### Computed minimum optical phonon frequency, mean nearest-neighbour distance and bulk modulus across crystals that contain bismuth

For 7 crystals that contain bismuth I computed the minimum optical phonon frequency, mean nearest-neighbour distance and bulk modulus with PBE in VASP 6.6.1, and the results are collected in the table below.

| crystal | structure | min. optical phonon at Γ (cm⁻¹) | mean nearest-neighbour distance (Å) | bulk modulus (GPa) |
|---|---|---|---|---|
| LaAl2BiO6 | P4/mmm | -119 | 2.0558 | 190.7 |
| TaSn2BiO6 | R-3 | -50 | 2.1277 | 73.1 |
| AlIn3Bi4 | P-43m | 19 | 2.8687 | 32.4 |
| HgSiBiN | P3m1 | 33 | 2.1400 | 50.5 |
| AlGaBi2 | P-4m2 | 34 | 2.7897 | 37.5 |
| Na6BiAs | P-6m2 | 44 | 3.0321 | 19.5 |
| Al3BiO6 | R3 | 126 | 1.9378 | 172.6 |

The mean nearest-neighbour distance is largest for Na6BiAs, at 3.0321 Å, and smallest for Al3BiO6, at 1.9378 Å. There is a general tendency for the mean nearest-neighbour distance to be smaller where the bulk modulus is higher, with some exceptions. This does not hold for LaAl2BiO6 and Al3BiO6: the bulk modulus of LaAl2BiO6 is higher (190.7 GPa compared with 172.6 GPa), but its mean nearest-neighbour distance is larger, 2.0558 Å against 1.9378 Å. The phonon frequencies are given with a sign convention in which imaginary values appear as negative numbers. If you see one, the structure is not stable in the form shown.